Listed below are the minimum optical phonon frequency, maximum zone-centre phonon frequency without LO shift and volume per atom of 10 crystals of space group Pmm2 that contain tin, as calculated with r2SCAN in the unnamed code.

| crystal | min. optical phonon at Γ (cm⁻¹) | max. phonon at Γ, no LO shift (cm⁻¹) | volume per atom (Å³) |
|---|---|---|---|
| ZrTiSn2O6 | -70.69 | 792.98 | 13.8 |
| SrTiSnPbO6 | -45.22 | 784.92 | 13.0 |
| Ge2SnPb | 35.65 | 224.83 | 30.3 |
| Ge7Sn | 61.82 | 283.62 | 24.3 |
| Ca2TiSnO6 | 67.81 | 816.18 | 12.5 |
| Si7Sn | 87.66 | 503.34 | 21.7 |
| BaZr2SnO6 | 27.97 | 696.97 | 14.8 |
| ZrSn2Pb3O9 | -71.40 | 726.24 | 14.0 |
| SrCaTiSnO6 | -99.56 | 824.05 | 12.6 |
| KLaSn2O6 | 59.21 | 761.49 | 13.4 |

- At the top end of the volume per atom range stands Ge2SnPb with 30.3 Å³. The bottom end is Ca2TiSnO6 with 12.5 Å³.
- As a tendency, volume per atom drops as maximum zone-centre phonon frequency without LO shift grows. Entries with a higher maximum zone-centre phonon frequency without LO shift generally show a smaller volume per atom.
- One exception is ZrTiSn2O6: its maximum zone-centre phonon frequency without LO shift is higher than that of SrTiSnPbO6 (792.98 cm⁻¹ against 784.92 cm⁻¹), yet its volume per atom is larger, at 13.8 Å³ against 13.0 Å³.
- For the crystals that contain oxygen, 7 in number, the mean volume per atom is 13.4 Å³. The rest come to 25.4 Å³.

Where the table gives a negative phonon frequency, read it as imaginary. This indicates that the structure, in the form used here, is not stable.